Below are 9 crystals of space group R32 with their elastic constant C12, elastic constant C33, elastic constant C11 and volume per atom, calculated with MACE-MPA-0 using MACE 0.3.16.

```
crystal	C12 (GPa)	C33 (GPa)	C11 (GPa)	volume per atom (Å³)
NdAl2BO6	252.23	266.89	197.8	10.07
LiCuOs2O6	183.83	186.57	333.8	10.25
VAlO3	181.71	297.48	341.0	9.64
GaInO3	147.74	254.13	293.0	11.55
Pt6TeSe5	118.77	221.85	142.7	20.07
GaInS3	77.72	124.41	121.6	20.69
GaInSe3	67.05	83.96	84.5	24.32
GaInTe3	57.17	48.72	51.6	30.63
Pd3Se2	56.24	113.81	93.1	19.44
```

The range of elastic constant C11 runs from 51.6 GPa for GaInTe3 up to 341.0 GPa for VAlO3. Crystals with a higher elastic constant C11 tend to have a smaller volume per atom. Compare LiCuOs2O6 and NdAl2BO6. The elastic constant C11 is 333.8 GPa for LiCuOs2O6 and 197.8 GPa for NdAl2BO6, so LiCuOs2O6 has the higher elastic constant C11. Still, its volume per atom of 10.25 Å³ is larger than the 10.07 Å³ of NdAl2BO6.